**Calculated density of states near the Fermi level and maximum atomic spin moment of point defects in crystals that contain germanium**

The table lists the density of states near the Fermi level and maximum atomic spin moment of 6 point defects in crystals that contain germanium. The values were calculated with PBEsol in Quantum ESPRESSO 7.5.

| crystal | crystal structure | defect | DOS within 0.4 eV of the Fermi level (states/eV per atom) | max. spin moment of an atom (μB) |
|---|---|---|---|---|
| Si3Ge4C | P3m1 | 8.33% Mn | 0.16 | 3.04 |
| Fe3Ge | Cu3Au type | Ge vacancy, cell of 31 atoms | 0.73 | 2.32 |
| MnAlGe | P4/nmm | 12.5% Si | 0.57 | 1.82 |
| VGe3 | Pm-3n | V vacancy, cell of 31 atoms | 0.67 | 1.46 |
| HfFeGe | P-62m | Ge vacancy (next to 6 Fe and 3 Hf), cell of 26 atoms | 0.71 | 1.23 |
| Ti3Co3SiGe2 | P-62m | 16.7% Ru | 0.75 | 0.31 |

Crystals with a larger maximum atomic spin moment mostly have a lower density of states near the Fermi level. The Ge vacancy in Fe3Ge goes against this tendency when set beside the V vacancy in VGe3. Its maximum atomic spin moment is larger (2.32 μB against 1.46 μB). Its density of states near the Fermi level is higher (0.73 states/eV per atom against 0.67 states/eV per atom). The lowest density of states near the Fermi level is found for Si3Ge4C with 8.33% Mn, with 0.16 states/eV per atom. The highest is found for Ti3Co3SiGe2 with 16.7% Ru, with 0.75 states/eV per atom.